We ran LDA calculations in SIESTA for 18 crystals with the rock-salt structure. The table shows the resulting mean nearest-neighbour distance, Fermi velocity and maximum zone-centre phonon frequency without LO shift.

| crystal | mean nearest-neighbour distance (Å) | mean Fermi velocity (×10⁵ m/s) | max. phonon at Γ, no LO shift (cm⁻¹) |
|---|---|---|---|
| SnP | 2.754 | 13.97 | 138.15 |
| BiTe | 3.194 | 12.65 | 106.96 |
| InBi | 3.082 | 11.25 | 101.38 |
| GaAs | 2.648 | 9.84 | 128.09 |
| YS | 2.711 | 9.46 | 310.27 |
| InAs | 2.820 | 8.56 | 125.33 |
| InS | 2.775 | 8.08 | 147.55 |
| HfO | 2.239 | 7.75 | 388.97 |
| AlAs | 2.620 | 7.50 | 194.25 |
| ScSb | 2.879 | 6.95 | 224.74 |
| ZnTe | 2.826 | 6.61 | 101.59 |
| ZrB | 2.417 | 6.54 | 457.57 |
| HgS | 2.705 | 5.71 | 173.03 |
| ZrC | 2.324 | 5.64 | 454.30 |
| ScGe | 2.702 | 5.35 | 255.27 |
| HfGe | 2.664 | 4.96 | 232.65 |
| HfSi | 2.625 | 4.51 | 360.70 |
| TiGe | 2.547 | 3.68 | 306.66 |

As a rule, a larger mean nearest-neighbour distance comes with a lower maximum zone-centre phonon frequency without LO shift. There may be exceptions. Take YS and AlAs. The mean nearest-neighbour distance of YS is larger (2.711 Å vs. 2.620 Å), but its maximum zone-centre phonon frequency without LO shift is higher (310.27 cm⁻¹ vs. 194.25 cm⁻¹). This goes against the trend. The mean nearest-neighbour distance spans from 2.239 Å for HfO to 3.194 Å for BiTe.